I ran r2SCAN+D3(BJ) calculations in GPAW 26.7.0 for 7 crystals of two elements, and the table gives the mean nearest-neighbour distance and transverse speed of sound that came out of them.

| crystal | structure | mean nearest-neighbour distance (Å) | transverse speed of sound (km/s) |
|---|---|---|---|
| BP | wurtzite | 1.9524 | 7.68 |
| Li3P | Fm-3m | 2.5444 | 5.11 |
| Li2S | antifluorite | 2.4499 | 4.64 |
| Mg2Sn | antifluorite | 2.9077 | 3.14 |
| ZnSe | wurtzite | 2.4332 | 2.37 |
| CuTe | rock salt | 2.7092 | 1.88 |
| Rb2Se | antifluorite | 3.4575 | 1.42 |

On the whole, the mean nearest-neighbour distance is smaller where the transverse speed of sound is higher, though not in every case. Li3P and ZnSe go against this: with 5.11 km/s against 2.37 km/s, Li3P has the higher transverse speed of sound, while its mean nearest-neighbour distance (2.5444 Å) is larger than that of ZnSe (2.4332 Å).